**Worked example: substitution energy, distance to the site's neighbours and change in volume per atom of point defects in crystals that contain sulfur**

The values in the table are not measured but calculated: substitution energy, distance to the site's neighbours and change in volume per atom for 15 point defects in crystals that contain sulfur, obtained with MACE-MPA-0+D3(BJ) in MACE 0.3.16.

```
crystal     crystal structure                                                              defect  substitution energy (eV)  mean distance to neighbours (Å)  change in volume (%)
CdCuAgSiS4                I-4                                          Tl-doped, cell of 32 atoms                       1.0                           2.7412                 1.284
TiSnSeS3                 P3m1                                          Zr-doped, cell of 36 atoms                      -0.8                           2.6207                 1.176
MgZn3Se2S2               P3m1                                          In-doped, cell of 32 atoms                       0.4                           2.5855                 0.733
WS2                  P6_3/mmc                                          Ru-doped, cell of 24 atoms                       1.6                           2.3806                 0.625
Al8Se7S                  P3m1                                          As-doped, cell of 64 atoms                       1.7                           2.3862                 0.516
ZnCdSeS                  P3m1                                          Cl-doped, cell of 32 atoms                       0.0                           2.6526                 0.083
PtSnSe2S2                P3m1                                          Sb-doped, cell of 24 atoms                       0.8                           2.6488                 0.020
SnS2                     R-3m                                          Hf-doped, cell of 36 atoms                      -3.1                           2.5516                -0.035
GaIn3Se2S2               P3m1  Al-doped, −3% biaxial strain in the (0001) plane, cell of 32 atoms                      -0.2                           2.4934                -0.049
Na6S5O                     P3                                          Sr-doped, cell of 36 atoms                      -1.9                           2.4165                -0.111
MgZnSeS                  P3m1                                          Cl-doped, cell of 36 atoms                      -0.3                           2.6244                -0.154
W2MoS6                     Cm                                           V-doped, cell of 36 atoms                       0.1                           2.3522                -0.167
GaInSeS                   R3m                                          Pb-doped, cell of 28 atoms                       1.0                           2.6530                -0.320
WMoSe2S2                P-6m2                                           P-doped, cell of 24 atoms                       1.5                           2.4105                -0.533
HfS2                CdI2 type  Sc-doped, +3% biaxial strain in the (0001) plane, cell of 27 atoms                       0.0                           2.5925                -1.144
```

Of the crystals in the table, As-doped Al8Se7S has the highest substitution energy, 1.7 eV, and Hf-doped SnS2 the lowest, -3.1 eV. Knowing the distance to the site's neighbours of a crystal here tells us little about its substitution energy. If we separate the 3 crystals that contain tin from the rest, the mean substitution energy is -1.0 eV for the first group and 0.4 eV for the second. Compare Sr-doped Na6S5O with P-doped WMoSe2S2. Their distances to the site's neighbours are almost equal, 2.4165 Å and 2.4105 Å, while their substitution energies differ clearly: -1.9 eV against 1.5 eV. All defects here are neutral. Their energies refer to atoms exchanged with the pure elements.